This table covers 14 crystals that contain molybdenum. Their band gaps were obtained from calculations with LAK in VASP 6.6.1. The geometries used here come from an earlier relaxation with rVV10. The column for mean atomic mass reflects only the formula of each crystal, not any calculated property.

| crystal | structure | band gap (eV) | mean atomic mass (u) |
|---|---|---|---|
| MoSn3Se8 | P-6m2 | 0.000 | 90 |
| MoAsBr | P-6m2 | 0.000 | 84 |
| MoPBr | P-6m2 | 0.000 | 69 |
| PtMoTe2S2 | P3m1 | 0.000 | 102 |
| ReMoTe2S2 | P3m1 | 0.000 | 100 |
| TaMoTe2S2 | P3m1 | 0.000 | 99 |
| WMoTeS3 | P3m1 | 0.487 | 84 |
| WMoTe3S | P3m1 | 0.506 | 116 |
| WMoTe2Se2 | P-6m2 | 0.630 | 115 |
| WMoTe2S2 | P3m1 | 0.664 | 100 |
| WMoTe4 | P-6m2 | 0.875 | 132 |
| WMoS4 | P-6m2 | 0.953 | 68 |
| MoS2 | R3m | 0.986 | 53 |
| W3MoSe8 | P-6m2 | 1.065 | 107 |

Of the entries, 7 contain tungsten. Their band gap averages 0.740 eV, against 0.141 eV for the others. Across the table, the band gap and the mean atomic mass vary without a recognizable connection.